This section looks at 9 point defects in crystals that contain silicon. For each of them, the distance to the site's neighbours and density of states near the Fermi level were calculated with PBE, using the unnamed code.

| crystal | crystal structure | defect | mean distance to neighbours (Å) | DOS within 0.4 eV of the Fermi level (states/eV per atom) |
|---|---|---|---|---|
| TiSi2 | Fddd | 6.25% Sb, +2.4% biaxial strain in the (001) plane | 2.813 | 0.342 |
| NiPtSi2 | Pmc2_1 | Pd-doped, cell of 32 atoms | 2.621 | 0.269 |
| Si2GeC | Pmc2_1 | 25% P | 2.338 | 0.178 |
| WSiGe | Cm | 20% Sb | 2.761 | 0.230 |
| NiSi | P2_13 | 6.25% Al | 2.554 | 0.432 |
| Pt2SiGe | Pmc2_1 | Ga-doped, cell of 32 atoms | 2.741 | 0.259 |
| Pt3IrSi4 | Pm | Ni-doped, cell of 32 atoms | 2.606 | 0.237 |
| Ni5Pd2IrSi8 | Pm | 10% Li | 2.572 | 0.320 |
| TiSi | Pnma | 6.25% V | 2.593 | 0.443 |

In this table, there is no clear relation between the distance to the site's neighbours and the density of states near the Fermi level.